Table of mean nearest-neighbour distances: crystals of space group Cm

SevenNet-0 calculations in SevenNet gave the mean nearest-neighbour distances listed here for 14 crystals of space group Cm. No calculation is needed for the mean atomic mass: the formula gives it.

```json
[
  {"crystal": "HfTa2Nb3N6", "mean nearest-neighbour distance (Å)": 2.18, "mean atomic mass (u)": 75.26},
  {"crystal": "Ga2In2As3P", "mean nearest-neighbour distance (Å)": 2.51, "mean atomic mass (u)": 78.10},
  {"crystal": "Si13Ge3", "mean nearest-neighbour distance (Å)": 2.37, "mean atomic mass (u)": 36.44},
  {"crystal": "WMo4As3P2", "mean nearest-neighbour distance (Å)": 2.44, "mean atomic mass (u)": 85.44},
  {"crystal": "AlGa5As6", "mean nearest-neighbour distance (Å)": 2.49, "mean atomic mass (u)": 68.76},
  {"crystal": "CuAgSi4As6", "mean nearest-neighbour distance (Å)": 2.41, "mean atomic mass (u)": 61.11},
  {"crystal": "MgCd2O3", "mean nearest-neighbour distance (Å)": 2.09, "mean atomic mass (u)": 49.52},
  {"crystal": "Si2GeO6", "mean nearest-neighbour distance (Å)": 1.82, "mean atomic mass (u)": 24.98},
  {"crystal": "YSc4AlGaN7", "mean nearest-neighbour distance (Å)": 2.15, "mean atomic mass (u)": 33.11},
  {"crystal": "Al3GaAs3N", "mean nearest-neighbour distance (Å)": 2.17, "mean atomic mass (u)": 48.68},
  {"crystal": "Mg2SeS", "mean nearest-neighbour distance (Å)": 2.51, "mean atomic mass (u)": 39.91},
  {"crystal": "Sc2AlGaSiO8", "mean nearest-neighbour distance (Å)": 1.88, "mean atomic mass (u)": 26.36},
  {"crystal": "AlGa2P3", "mean nearest-neighbour distance (Å)": 2.38, "mean atomic mass (u)": 43.23},
  {"crystal": "Ge2SnSe3", "mean nearest-neighbour distance (Å)": 2.70, "mean atomic mass (u)": 83.48}
]
```

- In most pairs of crystals, the one with the larger mean nearest-neighbour distance also has the higher mean atomic mass.
- The trend fails for Mg2SeS against HfTa2Nb3N6. With the larger mean nearest-neighbour distance (2.51 Å against 2.18 Å), Mg2SeS has the lower mean atomic mass (39.91 u against 75.26 u).
- With mean nearest-neighbour distance 2.18 Å for HfTa2Nb3N6 and 2.15 Å for YSc4AlGaN7, the two are close, yet their mean atomic masses differ clearly: 75.26 u against 33.11 u.

Calculations of this kind leave open whether all these crystals can be made. Some are known only on paper.